Calculations with PET-OMat-S in UPET were carried out for 15 crystals of the CdI2 type, and the resulting maximum zone-centre phonon frequency without LO shift and lattice parameter c are tabulated below.

```
crystal,"max. phonon at Γ, no LO shift (cm⁻¹)",c (Å)
Nb2Ge,268,5.7868
NbMo2,230,2.7915
WMo2,233,2.7466
Al2Pt,386,6.2120
NiRu2,241,6.3712
In2Ni,201,6.6537
Co2Pd,282,6.2982
LiCu2,410,6.3679
MgAl2,266,7.1161
Nb2N,523,4.8768
Co2Cu,284,6.1823
RhTe2,184,5.4562
LiAg2,359,6.8569
V2N,611,4.4228
LiAu2,402,6.8812
```

- The highest maximum zone-centre phonon frequency without LO shift in the table is found for V2N (611 cm⁻¹), the lowest for RhTe2 (184 cm⁻¹).
- No clear relation between the lattice parameter c and the maximum zone-centre phonon frequency without LO shift is seen in this table.
- For LiCu2 410 cm⁻¹, LiAg2 359 cm⁻¹, LiAu2 402 cm⁻¹, differing only in one element taken down a group, no consistent direction of the maximum zone-centre phonon frequency without LO shift is found.